The following table gives the calculated Debye temperature, elastic constant C11, minimum optical phonon frequency and elastic constant C13 of 16 crystals that contain sulfur. The calculations were carried out with PET-OMat-S in UPET.

```
crystal     structure  elastic Debye temperature (K)  C11 (GPa)  min. optical phonon at Γ (cm⁻¹)  C13 (GPa)
NbCr2AlS6          R3                          442.9        145                              151       45.5
PdS          P4_2/mmc                          233.8        127                              114      103.4
FeNi4S8          R-3m                          328.4        131                               69       32.9
GeSnSeS           R3m                          229.8         76                               63       23.8
In2S3            R-3c                          254.1        112                               56       45.6
MnZnS2          P-3m1                          241.5        119                               55       46.1
MgCd2Se2S       P-3m1                          292.0        112                               48       43.6
CdHgS2          P-4m2                          191.1         80                               37       44.6
Zn4Te2SeS        P3m1                          242.6         83                               34       27.5
Be3HgSeS3        P3m1                          357.5        112                               33       45.8
Mg3Cd2TeS4        R3m                          249.7         71                               29       34.1
Hg5SeS4         I-4m2                          167.0         75                               23       41.2
In2TeS           R-3m                          163.2         69                               16       37.0
Co3Ge2S2         R-3m                          428.8        184                              -46       64.0
ZnHgSeS        P4/mmm                          230.0        103                             -129       41.5
PrMnSO2        P4/mmm                          415.3        207                             -200       50.2
```

Crystals with a higher Debye temperature tend to have a higher elastic constant C11 as well. An exception is provided by Mg3Cd2TeS4 and ZnHgSeS. The Debye temperature is higher for Mg3Cd2TeS4, at 249.7 K compared with 230.0 K, yet the elastic constant C11 of Mg3Cd2TeS4 is lower, at 71 GPa compared with 103 GPa. The values of the Debye temperature extend from 163.2 K, obtained for In2TeS, up to 442.9 K, obtained for NbCr2AlS6. By the convention adopted for the table, imaginary phonon frequencies are reported as negative numbers. A structure for which such a frequency is found is not stable in the form in which it was computed.